# Computed density of states near the Fermi level, density, lattice parameter b and lattice parameter a of crystals of space group Pnnm that contain tin

For 6 crystals of space group Pnnm that contain tin we compute the density of states near the Fermi level, density, lattice parameter b and lattice parameter a with PBE in Quantum ESPRESSO. The table gives the values.

| crystal | DOS within 0.2 eV of the Fermi level (states/eV per atom) | density (g/cm³) | b (Å) | a (Å) |
|---|---|---|---|---|
| NiCuSn2 | 0.43 | 8.17 | 7.03 | 5.12 |
| CuPtSn2 | 0.39 | 10.28 | 7.11 | 5.30 |
| CoCuSn2 | 0.60 | 8.29 | 7.12 | 5.08 |
| CuPdSn2 | 0.38 | 8.46 | 7.14 | 5.37 |
| CuAgSn2 | 0.35 | 7.88 | 7.37 | 5.35 |
| CuAuSn2 | 0.34 | 9.57 | 7.40 | 5.33 |

The lattice parameter a is largest for CuPdSn2, at 5.37 Å, and smallest for CoCuSn2, at 5.08 Å. The density of states near the Fermi level and the lattice parameter a tend to run in opposite directions: where the density of states near the Fermi level is higher, the lattice parameter a is usually smaller. CuPdSn2 departs from this tendency. Its density of states near the Fermi level is higher than that of CuAuSn2 (0.38 states/eV per atom against 0.34 states/eV per atom), but its lattice parameter a is larger (5.37 Å against 5.33 Å).